For 7 crystals of two elements I calculated the band gaps with LDA, using SIESTA 5.4.2. The results are in the table below. The crystal structures were relaxed with r2SCAN+rVV10 before these calculations. I took the mean atomic mass straight from the formula, not from the calculations.

```
crystal	structure	band gap (eV)	mean atomic mass (u)
ReTe2	P6_3/mmc	0.0	147.1
TiTe2	P6_3mc	0.0	101.0
GeSe	Pnma	0.8	75.8
NiSe2	Pa-3	0.0	72.2
Se2C	Pa-3	2.5	56.7
MoS3	Pnma	0.6	48.0
SiC	P6_3/mmc	0.9	20.0
```

Where the mean atomic mass is higher, the band gap is usually smaller. GeSe does not fit the trend. Compared with NiSe2, its mean atomic mass is higher (75.8 u against 72.2 u), while its band gap is larger (0.8 eV against 0.0 eV).